Calculated mean nearest-neighbour distance, work function, density of states near the Fermi level and net spin moment per atom for films with (11-20) faces

For 13 films with (11-20) faces, I calculated the mean nearest-neighbour distance, work function, density of states near the Fermi level and net spin moment per atom with PBEsol in the unnamed code, and the results are in the table below.

```
crystal            crystal structure                    film  mean nearest-neighbour distance (Å)  work function (eV)  DOS within 0.2 eV of the Fermi level (states/eV per atom)  net moment per atom (μB)
MnSb(11-20)                        –  8 Å, Mn at the surface                               2.6507                 4.4                                                      0.658                      1.59
Cr2Te3(11-20)                    R-3                  13.5 Å                               2.6433                 5.0                                                      0.451                      1.20
Mn2CoIrGe2(11-20)              P-6m2                   6.2 Å                               2.4621                 4.8                                                      0.773                      1.20
CoW(11-20)                   WC type                   4.0 Å                               2.4393                 4.3                                                      1.246                      0.64
CoPd(11-20)                  WC type                   8.0 Å                               2.4217                 4.7                                                      1.223                      1.14
TaCo2Cu(11-20)                  P3m1                   5.3 Å                               2.3953                 4.5                                                      1.134                      0.61
FeCo2(11-20)                   P-6m2                   4.9 Å                               2.3553                 4.4                                                      1.043                      2.07
CoNiCu4(11-20)                  R-3m                   3.8 Å                               2.3486                 4.8                                                      1.277                      0.28
Co2Ni2Pt(11-20)                  R3m                   3.9 Å                               2.3472                 4.8                                                      1.409                      1.12
TiCrCN(11-20)                    R3m                   4.4 Å                               1.9436                 4.2                                                      0.609                      0.10
ZrCrCN(11-20)                   P3m1                   6.0 Å                               1.9052                 3.1                                                      0.673                      0.04
MgZnCuO3(11-20)                 P3m1                   9.6 Å                               1.8977                 4.9                                                      0.451                      0.13
Mn2ZnO6(11-20)                 P-31m                   9.6 Å                               1.7880                 6.5                                                      0.373                      0.44
```

Looking at net spin moment per atom, FeCo2(11-20) comes out highest at 2.07 μB and ZrCrCN(11-20) lowest at 0.04 μB. There is a tendency for a larger net spin moment per atom to come with a larger mean nearest-neighbour distance. Against this, FeCo2(11-20) has a larger net spin moment per atom than CoW(11-20) (2.07 μB against 0.64 μB), while its mean nearest-neighbour distance is smaller: 2.3553 Å against 2.4393 Å. Another case is Mn2ZnO6(11-20), which has a larger net spin moment per atom than TiCrCN(11-20) (0.44 μB vs. 0.10 μB) and still ends up with a smaller mean nearest-neighbour distance: 1.7880 Å, compared with 1.9436 Å for TiCrCN(11-20). The 3 crystals that contain copper have a mean net spin moment per atom of 0.34 μB, and the others one of 0.95 μB.